The values in the table were obtained from r2SCAN calculations in VASP 6.6.1 and cover the minimum direct gaps of 9 crystals that contain zirconium. The calculations started from crystal structures that had been relaxed with LDA. The mean atomic mass in the table was not a result of the calculations but followed from the formula of each crystal.

```
crystal                    mean atomic mass (u)  minimum direct gap (eV)
ZrTiPb2O6 (P4/mmm)                           65                    1.984
ZrHfPb2O6 (P4/mmm)                           78                    2.908
Ba2ZrTiO6 (Amm2)                             51                    3.517
ZrHf2TiO8 (P-42m)                            52                    3.969
BaZrO3 (cubic perovskite)                    55                    3.978
ZrO2 (Pbca)                                  41                    4.149
ZrO2 (fluorite)                              41                    4.404
ZrHfO4 (Pmmn)                                56                    4.823
Mg2ZrGeO6 (R3)                               31                    4.923
```

Of the crystals in the table, Mg2ZrGeO6 had the largest minimum direct gap, at 4.923 eV, and ZrTiPb2O6 the smallest minimum direct gap, at 1.984 eV. On the whole, the minimum direct gap was smaller where the mean atomic mass was higher, although the tendency was not strict.

The tendency did not hold for ZrHfO4 and Ba2ZrTiO6. Although the mean atomic mass of ZrHfO4 was higher (56 u, compared with 51 u), its minimum direct gap came out larger (4.823 eV, compared with 3.517 eV). We compared the 3 crystals that contain titanium with the rest: their mean minimum direct gap was 3.157 eV, compared with 4.197 eV for the others.